We look at 8 crystals that contain magnesium in this table. The density, mean nearest-neighbour distance and band gap were calculated with PBE, using VASP. The column for mean atomic mass needs no calculation. The formula gives it directly.

| crystal | mean atomic mass (u) | density (g/cm³) | mean nearest-neighbour distance (Å) | band gap (eV) |
|---|---|---|---|---|
| MgCO3 (Pnma) | 16.86 | 2.820 | 1.46 | 4.53 |
| Sr4MgZnB4O12 (C2/m) | 30.70 | 4.326 | 1.68 | 4.10 |
| Mg5ZnO6 (P2/m) | 23.57 | 4.043 | 2.12 | 3.40 |
| SrMgTi2O6 (I4mm) | 30.37 | 3.744 | 1.94 | 2.53 |
| Mg8Te3SeS4 (P3m1) | 49.03 | 2.972 | 2.54 | 1.69 |
| MgZn3O4 (Pc) | 35.56 | 4.788 | 1.99 | 1.17 |
| MgHg3Pb2S6 (P4/mmm) | 102.74 | 7.379 | 2.71 | 0.00 |
| LaMg2 (cubic Laves) | 62.51 | 3.682 | 3.28 | 0.00 |

The mean band gap is 3.15 eV for the 5 crystals that contain oxygen. It is 0.56 eV for all the others. The band gap and the mean atomic mass mostly move in opposite directions here. Where the band gap is larger, the mean atomic mass is usually lower. Sr4MgZnB4O12 and Mg5ZnO6 break the pattern. Sr4MgZnB4O12 has the larger band gap, at 4.10 eV against 3.40 eV. Its mean atomic mass, 30.70 u, is higher than the 23.57 u of Mg5ZnO6. A word on band gaps: PBE usually gives values below the measured ones.